### How tin-doped crystals compare in maximum atomic spin moment and gap between filled and empty levels

The table below lists the maximum atomic spin moment and gap between filled and empty levels of 7 tin-doped crystals, all calculated with PBE in CP2K. These calculations start from structures that had already been relaxed with another method, r2SCAN.

| crystal | crystal structure | defect | max. spin moment of an atom (μB) | gap between filled and empty levels (eV) |
|---|---|---|---|---|
| Na3SbO4 | P-43n | Sn-doped, cell of 32 atoms | 0.2 | 0.000 |
| LuAl2BiO6 | R3 | Sn-doped, cell of 40 atoms | 0.6 | 0.519 |
| ScAl2BiO6 | R3 | Sn-doped, cell of 40 atoms | 0.6 | 0.520 |
| YAlO3 | R32 | Sn-doped, cell of 40 atoms | 0.6 | 0.334 |
| B3BiO6 | C2 | Sn-doped, cell of 40 atoms | 0.6 | 0.994 |
| AlBO3 | R-3c | Sn-doped, cell of 40 atoms | 0.8 | 0.589 |
| TaPO5 | C2/c | Sn-doped, cell of 28 atoms | 0.8 | 0.860 |

Here gap between filled and empty levels and maximum atomic spin moment go hand in hand. Where the gap between filled and empty levels is larger, the maximum atomic spin moment is usually larger too. The trend does not hold for Sn-doped B3BiO6 and Sn-doped AlBO3. With 0.994 eV against 0.589 eV, Sn-doped B3BiO6 is the one whose gap between filled and empty levels is larger, but its maximum atomic spin moment is smaller (0.6 μB against 0.8 μB).